**Electron affinity, band gap and ionisation energy of films with (11-20) faces**

The table lists electron affinity, band gap and ionisation energy for 10 films with (11-20) faces, calculated with LDA in SIESTA. Geometry relaxation was done separately, with r2SCAN.

| crystal | crystal structure | film | electron affinity (eV) | band gap (eV) | ionisation energy (eV) |
|---|---|---|---|---|---|
| MgZn2Cd2Te5(11-20) | R3m | 6.7 Å | 3.6 | 1.85 | 5.466 |
| K2PtC2(11-20) | P-3m1 | 7.6 Å | 2.2 | 0.44 | 2.677 |
| ScInN2(11-20) | R-3m | 11.5 Å | 3.9 | 0.38 | 4.231 |
| Al5SbAs3P(11-20) | R3m | 8.1 Å | 4.2 | 0.96 | 5.209 |
| Mg3HgSe2S2(11-20) | P3m1 | 8.3 Å | 3.9 | 2.18 | 6.106 |
| SrBi2O6(11-20) | P-31m | 5.6 Å | 6.4 | 0.79 | 7.156 |
| CdHg2Te3(11-20) | P3m1 | 9.2 Å | 4.3 | 1.04 | 5.315 |
| Ge4SnTe4Se(11-20) | R3m | 8.4 Å | 4.3 | 0.76 | 5.010 |
| GaAlAs2(11-20) | R3m | 4.0 Å | 3.7 | 1.81 | 5.542 |
| GaP(11-20) | wurtzite | 5.7 Å | 4.7 | 1.06 | 5.732 |

A larger band gap tends to go with a higher ionisation energy in this set. Compare MgZn2Cd2Te5(11-20) with SrBi2O6(11-20): band gap 1.85 eV and 0.79 eV, ionisation energy 5.466 eV and 7.156 eV. Here the larger band gap comes with the lower ionisation energy.